# Density of states at the Fermi level and Fermi velocity of crystals of three elements from calculation

All values of density of states at the Fermi level and Fermi velocity in the table refer to 11 crystals of three elements and were computed with VASP 6.6.1 at the PBEsol level.

```
crystal            DOS at the Fermi level (states/eV per atom)  mean Fermi velocity (×10⁵ m/s)
Zn2PI (P-6m2)                                            0.186                            5.50
ZrTaC2 (P4/mmm)                                          0.284                            7.50
Ga2CS (R-3m)                                             0.316                            6.50
TaSnC2 (P-4m2)                                           0.413                            5.18
Ni2AgSn (Heusler)                                        0.541                            6.37
ScBP2 (P3m1)                                             0.612                            2.58
TaAlW (P-6m2)                                            0.617                            4.93
TiPdGe2 (Pmm2)                                           0.626                            3.64
VNiAu (Imm2)                                             0.739                            3.18
ScBSb2 (P3m1)                                            0.847                            2.35
MgCoTe2 (P-4m2)                                          0.968                            3.09
```

- Of all entries, MgCoTe2 shows the highest density of states at the Fermi level, 0.968 states/eV per atom, and Zn2PI the lowest, 0.186 states/eV per atom.
- The density of states at the Fermi level tends to decrease as the Fermi velocity increases, so that crystals whose Fermi velocity is higher mostly show a lower density of states at the Fermi level.
- This trend does not hold for every pair, however. Of Ga2CS and Zn2PI, Ga2CS has the higher Fermi velocity (6.50 ×10⁵ m/s against 5.50 ×10⁵ m/s), yet its density of states at the Fermi level (0.316 states/eV per atom) is higher than that of Zn2PI (0.186 states/eV per atom).
- The 3 crystals that contain carbon have a mean density of states at the Fermi level of 0.338 states/eV per atom, while the remaining ones average 0.642 states/eV per atom.